Calculated values of the electron affinity, ionisation energy and minimum direct gap for 6 films that contain aluminium are collected in the table. The calculations used PBE+D3(BJ) in PySCF 2.15.1. The crystal structures were relaxed beforehand with PBE, a different method from the one used for these values.

```
crystal           crystal structure    film  electron affinity (eV)  ionisation energy (eV)  minimum direct gap (eV)
Al3SbAs2(010)                  Imm2  18.8 Å                   4.301                   4.896                    1.196
Al5SbAs3P(010)                 Imm2   8.2 Å                   4.114                   4.905                    1.213
Al5As4P(11-20)                  R3m   8.0 Å                   4.288                   5.526                    1.480
Al6As5P(010)                     Cm  18.1 Å                   4.212                   5.256                    1.561
AlAs(10-10)                wurtzite  14.0 Å                   3.689                   5.218                    1.693
Al2GaAsP2(11-20)               P3m1   3.9 Å                   3.848                   5.938                    2.184
```

A higher ionisation energy mostly goes with a larger minimum direct gap in this table. Compare Al5As4P(11-20) with AlAs(10-10). The ionisation energy of Al5As4P(11-20) is higher (5.526 eV against 5.218 eV), while its minimum direct gap is smaller (1.480 eV against 1.693 eV). At the top of the range of ionisation energy is Al2GaAsP2(11-20) with 5.938 eV. At the bottom is Al3SbAs2(010) with 4.896 eV.